# Crystals of two elements: calculated maximum atomic spin moment and band gap

Using VASP 6.6.1, I obtained the maximum atomic spin moment and band gap of 6 crystals of two elements at the r2SCAN0 level. These calculated values are listed in the table. The structures used here had been relaxed with PBEsol in advance. The mean atomic mass is given for reference and comes from the chemical formula, not from any calculation.

\begin{tabular}{lrrrr}
\hline
crystal & structure & mean atomic mass (u) & max. spin moment of an atom (μB) & band gap (eV) \\
\hline
MnTe & Cmc2\_1 & 91 & 4.475 & 3.9 \\
MnSe & Cmc2\_1 & 67 & 4.464 & 4.6 \\
MnS & Cmc2\_1 & 43 & 4.400 & 4.7 \\
MnO & Cmc2\_1 & 35 & 4.463 & 3.1 \\
Cr2O3 & R-3c & 30 & 2.855 & 5.9 \\
VF2 & rutile & 30 & 2.738 & 4.3 \\
\hline
\end{tabular}

I observe a general tendency for the mean atomic mass to be higher in crystals whose maximum atomic spin moment is larger, with some exceptions. The trend breaks down for MnO relative to MnS. Its maximum atomic spin moment is larger, at 4.463 μB against 4.400 μB, but its mean atomic mass is lower, at 35 u against 43 u. With maximum atomic spin moments of 4.475 μB and 4.463 μB, MnTe and MnO are almost alike in this respect. Their mean atomic masses, however, are distinctly different: 91 u and 35 u.